The table below holds formation energy and lattice parameter a for 10 crystals of space group Imm2. All values were calculated with AM05 using VASP.

| crystal | formation energy (eV/atom) | a (Å) |
|---|---|---|
| GaIn2Sb3 | -0.098 | 4.53 |
| In3Sb2P | -0.107 | 4.47 |
| Ga2InSb3 | -0.114 | 4.43 |
| Ga3Sb2P | -0.187 | 4.18 |
| Al3Sb2P | -0.192 | 4.21 |
| Ga2InAs3 | -0.279 | 4.11 |
| Al2Ga2InAs5 | -0.321 | 4.07 |
| Al2Ga2InP5 | -0.405 | 3.92 |
| MgCd2Se2S | -0.802 | 4.23 |
| Nb2AsP | -0.904 | 3.36 |

The highest formation energy belongs to GaIn2Sb3 (-0.098 eV/atom) and the lowest to Nb2AsP (-0.904 eV/atom). Crystals with a higher formation energy mostly have a larger lattice parameter a as well. Counterexample: formation energy of Ga2InAs3 is higher than that of MgCd2Se2S (-0.279 eV/atom, -0.802 eV/atom), yet the lattice parameter a of Ga2InAs3 is smaller (4.11 Å, 4.23 Å).